In this example, VASP and r2SCAN were used to calculate the maximum atomic spin moments for 7 crystals that contain arsenic, and the results are collected in the table below. As a preparation step, all crystal structures were relaxed with PBE+U. Only the mean atomic mass is not calculated here. It is simply derived from the formula of each crystal.

| crystal | structure | max. spin moment of an atom (μB) | mean atomic mass (u) |
|---|---|---|---|
| VNi2As2O8 | P2_1/c | 2.59 | 34.32 |
| FeCuAsO4 | Pnma | 3.64 | 36.90 |
| FeSnAs2O8 | C2/m | 3.67 | 37.70 |
| Rb3FeAs2O8 | C2/m | 4.18 | 42.15 |
| Ba2MnAs2O8 | C2/m | 4.53 | 46.73 |
| RbMnAs3O9 | P-6c2 | 4.53 | 36.37 |
| KMnAs3O9 | P-6c2 | 4.54 | 33.06 |

A first guess might be that mean atomic mass and maximum atomic spin moment go together, but in this table they show no clear relation. On average, the maximum atomic spin moment is 4.53 μB for the 3 crystals that contain manganese and 3.52 μB for the remaining ones.